This table covers 6 crystals of space group R3m that contain arsenic. The minimum optical phonon frequency and lattice parameter a shown for each were calculated with PBEsol+D3, with SIESTA as the code.

| crystal | min. optical phonon at Γ (cm⁻¹) | a (Å) |
|---|---|---|
| GaInAs2 | 44 | 4.16 |
| AlTlAsP | 45 | 4.13 |
| AlInAs2 | 51 | 4.16 |
| AlInAsP | 57 | 4.08 |
| GaAlAs2 | 61 | 4.01 |
| GaBAs2 | 79 | 3.69 |

The mean lattice parameter a is 4.13 Å for the group of 3 crystals that contain indium, against 3.94 Å outside that group. The lattice parameter a and the minimum optical phonon frequency mostly move in opposite directions here. A crystal with a larger lattice parameter a usually has a lower minimum optical phonon frequency. The trend does not hold for AlInAs2 and AlTlAsP. The lattice parameter a is 4.16 Å for AlInAs2 and 4.13 Å for AlTlAsP, while the minimum optical phonon frequency is 51 cm⁻¹ for AlInAs2, which is higher than the 45 cm⁻¹ of AlTlAsP.